### Computed elastic constant C12 and elastic constant C11 for a set of crystals of space group Pm-3m

Listed here are 14 crystals of space group Pm-3m together with their elastic constant C12 and elastic constant C11, as calculated in CP2K 2026.2 at the PBEsol level. The mean atomic mass is not a calculated result but follows directly from the formula.

```
crystal   mean atomic mass (u)  C12 (GPa)  C11 (GPa)
LaB6                        29       25.9     478.36
Mg3PCl3                     30       28.1     110.68
Sr3ZnO4                     49       52.4     195.17
ZnNi3C                      51      129.6     398.56
Ti3SnC                      55      130.5     216.46
ScIn3N4                     56      124.6     296.39
CdNi3C                      60      139.1     353.84
Y4PS3                       60       26.7     255.56
Ca3AsBr3                    62       11.4      89.39
Ge                          73       25.6     162.33
Ca4Te3Se                    78       15.3     100.16
Y4PSe3                      78       24.2     224.62
Sr3SnO                      80       23.9      91.27
HfRh3B                     100      142.1     445.52
```

The elastic constant C11 ranges from 89.39 GPa for Ca3AsBr3 to 478.36 GPa for LaB6. As a rule, though not always, a higher elastic constant C11 comes with a higher elastic constant C12. LaB6 does not follow this pattern: its elastic constant C11 is higher than that of Ti3SnC (478.36 GPa against 216.46 GPa), yet its elastic constant C12 is lower (25.9 GPa against 130.5 GPa).